### Crystals that contain bromine: densities of states near the Fermi level

Calculations with PBE in CP2K gave densities of states near the Fermi level for 7 crystals that contain bromine, as tabulated below. Structural relaxation was done separately, with PBE+D3(BJ), before these runs. Unlike the other columns, mean atomic mass follows from the formula alone.

```
crystal,structure,mean atomic mass (u),DOS within 0.2 eV of the Fermi level (states/eV per atom)
OsI2Br2,Cmmm,121,0.93
WMoP2Br2,P-6m2,84,0.90
Ru2Br5Cl,Amm2,80,0.73
WMoBr2N2,P-6m2,78,0.71
TaFeP2Br2,P-6m2,76,0.52
NbVAs2Br2,Cm,76,0.66
NbMoBr2N2,P-6m2,63,0.52
```

Density of states near the Fermi level and mean atomic mass tend to rise together: where density of states near the Fermi level is higher, mean atomic mass is usually higher.